### Computed density, density of states near the Fermi level and volume per atom for elemental crystals

This table collects r2SCAN results for the density, density of states near the Fermi level and volume per atom of 13 elemental crystals. I performed the calculations with VASP.

| crystal | structure | density (g/cm³) | DOS within 0.2 eV of the Fermi level (states/eV per atom) | volume per atom (Å³) |
|---|---|---|---|---|
| Hf | fcc | 13.3 | 1.36 | 22.320 |
| Al | I-43d | 2.6 | 0.39 | 17.142 |
| Ru | fcc | 12.3 | 1.04 | 13.605 |
| Ga | fcc | 6.5 | 0.37 | 17.875 |
| Nb | hcp | 8.3 | 1.32 | 18.519 |
| Pt | Cmcm | 20.9 | 1.53 | 15.480 |
| S | C2/m | 2.7 | 0.35 | 19.671 |
| Lu | hcp | 10.0 | 1.68 | 29.109 |
| Se | Pm-3m | 5.9 | 0.47 | 22.288 |
| Tm | hcp | 8.5 | 2.84 | 32.934 |
| Ge | I4_1/amd | 6.4 | 0.37 | 18.714 |
| Na | hcp | 1.0 | 0.45 | 37.214 |
| Ge | R-3 | 5.8 | 0.07 | 20.847 |

The density of states near the Fermi level ranges from 0.07 states/eV per atom for Ge (R-3) to 2.84 states/eV per atom for Tm. I observe a tendency for the density to increase along with the density of states near the Fermi level, with some exceptions. An exception is found for Tm and Hf: the density of states near the Fermi level of Tm is higher (2.84 states/eV per atom against 1.36 states/eV per atom), yet its density is lower (8.5 g/cm³ against 13.3 g/cm³).